**Maximum zone-centre phonon frequency without LO shift and mean nearest-neighbour distance of crystals of four elements**

For 11 crystals of four elements, we calculated the maximum zone-centre phonon frequency without LO shift and mean nearest-neighbour distance with PET-MAD-S 1.6 as implemented in UPET. Not all crystals considered here are necessarily possible to make. Some exist only on paper, and calculations of this kind do not decide the question.

| crystal | structure | max. phonon at Γ, no LO shift (cm⁻¹) | mean nearest-neighbour distance (Å) |
|---|---|---|---|
| TaSiSnC | P3m1 | 920.3 | 2.174 |
| W2MoSi5Ge | Cm | 421.7 | 2.583 |
| TaNb2VN4 | Pmm2 | 760.8 | 2.179 |
| Li2HfWO6 | P4/m | 906.9 | 2.015 |
| CuAgSnSe3 | Cm | 230.1 | 2.468 |
| TaW3Si3Ge | Pmm2 | 394.3 | 2.613 |
| YGaInN3 | Imm2 | 589.8 | 2.205 |
| Lu6ZnInC2 | P4/mmm | 524.8 | 2.543 |
| Al2Ga3Sb3As2 | R3m | 362.3 | 2.545 |
| La3Sc3Hg2C2 | P-4m2 | 482.1 | 2.567 |
| BaCd2TeC | P3m1 | 429.9 | 2.611 |

The largest mean nearest-neighbour distance in the table belongs to TaW3Si3Ge, at 2.613 Å, and the smallest mean nearest-neighbour distance to Li2HfWO6, at 2.015 Å. A larger mean nearest-neighbour distance generally goes with a lower maximum zone-centre phonon frequency without LO shift, although not in every case. A departure from this pattern appears for BaCd2TeC and CuAgSnSe3. The mean nearest-neighbour distance is larger for BaCd2TeC (2.611 Å) than for CuAgSnSe3 (2.468 Å), yet the maximum zone-centre phonon frequency without LO shift is higher for BaCd2TeC (429.9 cm⁻¹) than for CuAgSnSe3 (230.1 cm⁻¹). The same kind of deviation occurs for W2MoSi5Ge and Al2Ga3Sb3As2. W2MoSi5Ge shows the larger mean nearest-neighbour distance of the two, 2.583 Å compared with 2.545 Å. Its maximum zone-centre phonon frequency without LO shift is still higher than that of Al2Ga3Sb3As2, 421.7 cm⁻¹ compared with 362.3 cm⁻¹.